### Crystals of space group P-3m1: effective electron mass and minimum direct gap

This table covers 8 crystals of space group P-3m1. It shows effective electron mass and minimum direct gap. These were computed with PBE, using FLEUR MaX-R8.1. Note on the mass column: it is taken from the formula, not from the calculations.

```
crystal	electron mass (mₑ)	minimum direct gap (eV)	mean atomic mass (u)
AlInCu2O4	0.515	1.2	41.6
ScInCu2O4	0.485	1.0	43.9
Y2InN3	0.427	2.0	55.8
Rb3BrCl2	0.363	4.5	67.9
KTlCl2	0.468	3.7	78.6
Ge3Te2S	0.096	0.4	84.2
Ag3Br2Cl	0.214	1.0	86.5
KTlI2	0.381	3.0	124.3
```

Minimum direct gap does not tell us much about effective electron mass here. There is no clear pattern. For the 3 crystals that contain chlorine, the mean minimum direct gap comes to 3.1 eV. For all other crystals, it comes to 1.5 eV.